## Computed minimum direct gaps of crystals of space group Pm

In GPAW 26.7.0, we ran r2SCAN calculations on 13 crystals of space group Pm. The table holds the resulting minimum direct gaps. Unlike the other columns, the mean atomic mass comes straight from the formula and not from the calculations.

```
crystal        minimum direct gap (eV)  mean atomic mass (u)
Cd3HgSe4                         0.603                106.71
Zn7HgTe8                         1.316                104.94
Mg2BeCd2HgTe6                    1.592                104.05
Al2GaInSb3As                     0.443                 84.84
Mg3Cd3Te4S2                      1.286                 82.06
Mg2BeCd2HgSe6                    1.574                 79.74
ScAlGaInAs4                      0.996                 69.52
LaLu2YO6                         4.068                 67.38
Mg2BeCd2HgS6                     2.102                 56.28
Zr3TiTe2O6                       0.406                 56.06
YScIn2N4                         1.603                 52.44
LaLuSc2O6                        3.801                 49.98
Si7Ge                            0.602                 33.65
```

The largest minimum direct gap in the table belongs to LaLu2YO6 and the smallest minimum direct gap to Zr3TiTe2O6. The minimum direct gap and the mean atomic mass vary here without any evident relation to each other. Averaged over the 3 crystals that contain oxygen, the minimum direct gap comes to 2.758 eV. The other crystals average 1.212 eV.